### Calculated values of substitution energy and distance to the site's neighbours across aluminium-doped crystals that contain gold

We compute the substitution energy and distance to the site's neighbours of 7 aluminium-doped crystals that contain gold with MACE-MPA-0, using MACE, and collect the results in the table below.

```
crystal      crystal structure                      defect  substitution energy (eV)  mean distance to neighbours (Å)
In2Ag9Au                P4/mmm  Al-doped, cell of 24 atoms                       0.0                           2.9262
Au                         fcc  Al-doped, cell of 27 atoms                      -0.9                           2.8937
Ga2InAu2              P6_3/mmc  Al-doped, cell of 30 atoms                       0.0                           2.7422
Li2GaAu                  F-43m  Al-doped, cell of 32 atoms                       0.1                           2.6935
Cs4Au7Sn2                 R-3m  Al-doped, cell of 26 atoms                       0.0                           2.6398
AuSnBi                    P3m1  Al-doped, cell of 27 atoms                       0.2                           2.6275
La2AuPt3Si4                 C2  Al-doped, cell of 30 atoms                      -0.2                           2.5277
```

The entries do not reveal a consistent dependence of the substitution energy on the distance to the site's neighbours. We consider only neutral defects, and their energies use the pure elements as reference for added or removed atoms.